Notes on crystals of two elements: densities of states near the Fermi level

This table gives the densities of states near the Fermi level of 9 crystals of two elements. The values are results of calculations with WC in ABINIT 10.8.3. The geometries were not relaxed with the same method. They had been relaxed with r2SCAN in advance. Unlike the other columns, the mean atomic mass requires no calculation. The formula determines it.

```
crystal          mean atomic mass (u)  DOS within 0.2 eV of the Fermi level (states/eV per atom)
Ag2Te (Cmce)                      114                                                       0.11
AlB2 (P6/mmm)                      16                                                       0.12
GeS (NiAs type)                    52                                                       0.14
AlPt (P2_13)                      111                                                       0.22
ZrAl3 (I4/mmm)                     43                                                       0.27
GePb7 (P-43m)                     190                                                       0.28
AlW (Cmmm)                        105                                                       0.45
NbAl (Cmmm)                        60                                                       0.46
RuO2 (rutile)                      44                                                       0.56
```

At the top of the range lies RuO2, with a density of states near the Fermi level of 0.56 states/eV per atom. At the bottom lies Ag2Te, with 0.11 states/eV per atom. For these crystals, the density of states near the Fermi level and the mean atomic mass appear to be unrelated.